The table below lists the volume per atom and elastic constant C44 of 15 crystals of three elements, all calculated with PET-OMat-S in UPET 0.3.1.

| crystal | structure | volume per atom (Å³) | C44 (GPa) |
|---|---|---|---|
| Zr2Nb3N5 | P-6m2 | 11.582 | 144.8 |
| Mn2ReSi | Heusler | 11.915 | 114.1 |
| MnNi5Pd6 | P4/mmm | 13.157 | 104.8 |
| Ti2CuAg | P4mm | 15.748 | 83.3 |
| Si2SnC5 | P3m1 | 11.002 | 82.8 |
| MnNi2Pt | R-3m | 12.855 | 60.3 |
| SrAs2O6 | P-31m | 12.984 | 39.8 |
| HfTiC | R3m | 14.844 | 39.5 |
| Ti3TaC2 | P6_3/mmc | 13.037 | 34.0 |
| Ga5As4N | R3m | 21.325 | 33.3 |
| Hg4SeS3 | P-43m | 27.915 | 26.0 |
| In5As4P | R3m | 29.011 | 23.4 |
| Ge2Pb3C | P3m1 | 28.659 | 18.1 |
| Li2VTe2 | P-4m2 | 26.688 | 7.4 |
| Na3I2Br | P-6m2 | 32.709 | 4.5 |

A larger volume per atom mostly comes with a lower elastic constant C44 in this table, though not in every case. Exceptions exist. For MnNi5Pd6, the volume per atom is 13.157 Å³ and the elastic constant C44 104.8 GPa, for MnNi2Pt they are 12.855 Å³ and 60.3 GPa, so the volume per atom of MnNi5Pd6 is larger while its elastic constant C44 is higher.